Table: defect formation energy, outward shift of the neighbours and maximum shift of a host atom of point defects in crystals that contain magnesium

This table covers 12 point defects in crystals that contain magnesium. It shows defect formation energy, outward shift of the neighbours and maximum shift of a host atom. These were computed with SevenNet-0, using SevenNet.

```
crystal     crystal structure                                               defect  defect formation energy (eV)  mean outward shift of neighbours (Å)  max. shift of a host atom (Å)
Mg2SiGeO6                  R3           Mg vacancy (site 1 of 2), cell of 39 atoms                         7.267                                  0.09                          0.193
Mg5ZnO6                    Cm            O vacancy (site 5 of 6), cell of 35 atoms                         5.971                                 -0.03                          0.460
MgZnO2                   Cmmm                         Zn vacancy, cell of 31 atoms                         5.287                                  0.30                          0.383
Mg4SiSnO8               F-43m                  Sn-on-Mg antisite, cell of 28 atoms                         4.949                                  0.15                          0.410
MgZnSn2O6                  R3                  Sn-on-Mg antisite, cell of 40 atoms                         4.437                                  0.05                          0.109
Mg2ZnCdO4                R-3m                         Zn vacancy, cell of 31 atoms                         4.379                                  0.12                          0.125
Mg3HgO4                  Cmmm  O vacancy (next to 2 Hg and 4 Mg), cell of 31 atoms                         2.521                                 -0.04                          0.442
CaMgHf2P4              P4/mmm                         Mg vacancy, cell of 31 atoms                         2.339                                 -0.01                          0.099
MgSn2Se2S               P-3m1                   Sn-on-S antisite, cell of 24 atoms                         1.310                                  0.07                          0.071
MgS                 rock salt                          S vacancy, cell of 31 atoms                         0.841                                  0.14                          0.143
CaMg4O5                  R-3m    Ca-on-Mg antisite (site 2 of 2), cell of 40 atoms                        -0.016                                  0.10                          0.103
Mg3Zn2CdO6               P3m1    Mg-on-Zn antisite (site 1 of 2), cell of 36 atoms                        -2.316                                 -0.02                          0.039
```

The maximum shift of a host atom ranges from 0.039 Å for the Mg-on-Zn antisite in Mg3Zn2CdO6 to 0.460 Å for the O vacancy in Mg5ZnO6. There is a tendency here. A higher defect formation energy mostly means a larger maximum shift of a host atom. Compare the Mg vacancy in Mg2SiGeO6 with the O vacancy in Mg3HgO4. The Mg vacancy in Mg2SiGeO6 has the higher defect formation energy: 7.267 eV against 2.521 eV. Its maximum shift of a host atom is smaller, though: 0.193 Å against 0.442 Å. Defect energies are given for neutral defects, with atoms taken from or added to the pure elements.